For this report, the volume per atom and formation energy of 14 crystals that contain hafnium were calculated with PW91 using SIESTA, and the results are collected in the following table.

| crystal | volume per atom (Å³) | formation energy (eV/atom) |
|---|---|---|
| BaHfAl2O6 (P4/mmm) | 10.76 | -2.9487 |
| HfNbO4 (Pmmn) | 11.03 | -2.9755 |
| HfTaNb2MoC5 (Imm2) | 11.38 | -0.6097 |
| ZrHfO4 (Pmmn) | 11.40 | -3.5322 |
| HfTiC2 (R-3m) | 11.48 | -0.9672 |
| Hf4Nb2CN5 (P-3m1) | 11.61 | -1.5515 |
| ZrHfN2 (P-6m2) | 12.01 | -1.9515 |
| HfMoCN (P-6) | 12.08 | -0.7793 |
| HfSnO4 (Pnc2) | 12.54 | -2.5513 |
| ZrHf5C6 (C2/m) | 12.67 | -1.0377 |
| HfSnO4 (P2_1/c) | 12.90 | -2.5087 |
| HfTiSi4 (F222) | 15.41 | -0.4949 |
| Ba4ZrHfPb2O12 (I4/mmm) | 15.77 | -2.6825 |
| HfWO5 (I4mm) | 19.48 | -2.7007 |

Comparing the volume per atom with the formation energy, no clear relation between the two can be seen for these crystals.